Results for crystals that contain zirconium: density and volume per atom

For 8 crystals that contain zirconium, the density and volume per atom were calculated with PET-MAD-S 1.6, using UPET, and are collected in the following table.

| crystal | structure | density (g/cm³) | volume per atom (Å³) |
|---|---|---|---|
| ZrNb3N4 | I4/mmm | 7.9 | 11.139 |
| Zr3InN4 | Pm-3m | 7.5 | 12.331 |
| ZrHfC2 | P4/mmm | 9.5 | 12.832 |
| Zr3N2 | R-3c | 6.9 | 14.480 |
| ZrTiS4 | I-4m2 | 3.3 | 22.092 |
| ZrZnCu2Se4 | I-42m | 5.4 | 23.019 |
| ZrHfSe4 | P4/nbm | 6.7 | 24.056 |
| ZrHfSe4 | P-4m2 | 6.7 | 24.232 |

Of all crystals listed, ZrHfSe4 (P-4m2) has the largest volume per atom, at 24.232 Å³, and ZrNb3N4 the smallest, at 11.139 Å³. Where the volume per atom is larger, the density is mostly lower.

An exception is seen with ZrHfSe4 (P-4m2) and ZrTiS4: ZrHfSe4 (P-4m2) has the larger volume per atom (24.232 Å³ against 22.092 Å³), yet its density (6.7 g/cm³) is higher than that of ZrTiS4 (3.3 g/cm³). Although ZrHfSe4 (P-4m2) has the larger volume per atom, it is the denser of the two because its atoms are heavier on average, at 98 u against 45 u for ZrTiS4. Density is the mean atomic mass divided by the volume per atom, so the heavier atoms outweigh the extra volume. The mean volume per atom is 23.769 Å³ among the 3 crystals that contain selenium and 14.575 Å³ among the others.